## Calculated band gap on the k-point mesh and maximum atomic spin moment of crystals of space group Cmcm

For 17 crystals of space group Cmcm, we calculated the band gap on the k-point mesh and maximum atomic spin moment with PBE+U, using VASP 6.6.1, and the results are collected in the table below. Gaps under 0.1 eV are given as zero. The mean atomic mass listed here is fixed by the formula and is therefore not an outcome of the calculations.

| crystal | mean atomic mass (u) | gap on the k-point mesh (eV) | max. spin moment of an atom (μB) |
|---|---|---|---|
| VMnTc2O8 | 35.66 | 0.00 | 4.4 |
| Gd3BrO4 | 76.96 | 3.96 | 6.8 |
| NaMgVO4 | 23.18 | 3.63 | 0.0 |
| KNa2NiO3 | 27.40 | 1.80 | 2.0 |
| CsTiMnF7 | 36.87 | 2.45 | 4.7 |
| KGd2CuSe4 | 91.63 | 0.91 | 6.9 |
| Ba3VF10 | 46.64 | 2.60 | 1.0 |
| Na3MnPdO4 | 32.70 | 1.34 | 3.8 |
| GaNi2PO6 | 31.41 | 1.78 | 1.8 |
| EuCd4Pd | 118.00 | 0.00 | 6.8 |
| EuZnF4 | 48.89 | 1.47 | 6.7 |
| HfMnInF7 | 48.12 | 4.19 | 4.7 |
| EuFe6Si2Ge4 | 64.13 | 0.00 | 6.7 |
| KHfCoF7 | 40.95 | 3.29 | 2.8 |
| Rb2KNi2O4 | 43.49 | 1.49 | 1.1 |
| Gd3WB7 | 66.48 | 0.00 | 6.9 |
| Mg2CrAsO6 | 27.15 | 1.03 | 2.9 |

There is a broad tendency for the maximum atomic spin moment to be larger in crystals whose mean atomic mass is higher. An exception is Ba3VF10: its mean atomic mass is higher than that of Na3MnPdO4 (46.64 u against 32.70 u), yet its maximum atomic spin moment is smaller (1.0 μB against 3.8 μB). Averaged over the 3 crystals that contain gadolinium, the maximum atomic spin moment is 6.9 μB, compared with 3.5 μB for the remaining ones.